### The mean nearest-neighbour distance and density of crystals of two elements

Calculations with PBEsol in Quantum ESPRESSO 7.5 give the mean nearest-neighbour distance and density of 8 crystals of two elements, collected in the table. The mean atomic mass requires no calculation, as the formula determines it.

```
crystal   structure  mean nearest-neighbour distance (Å)  density (g/cm³)  mean atomic mass (u)
Ca3Li    Cu3Au type                                3.710            1.462                 31.79
NaAs3          R-3m                                2.447            3.112                 61.94
CaSe      CsCl type                                3.112            4.260                 59.52
PbBr2      fluorite                                3.146            6.355                122.34
MoB         WC type                                2.257            7.968                 53.38
La3Rh2          R-3                                2.897            8.161                124.51
Cu3As         Pm-3n                                2.407            8.624                 66.39
AlPt3    Cu3Au type                                2.736           17.546                153.06
```

AlPt3 has the highest density in the table at 17.546 g/cm³, while Ca3Li has the lowest at 1.462 g/cm³. A higher mean atomic mass mostly goes with a higher density. Compared with MoB, NaAs3 has a higher mean atomic mass, 61.94 u against 53.38 u, and nevertheless a lower density, 3.112 g/cm³ against 7.968 g/cm³. Although the atoms of NaAs3 are heavier than those of MoB, each takes up more volume (33.053 Å³ against 11.124 Å³), and this accounts for the lower density of NaAs3.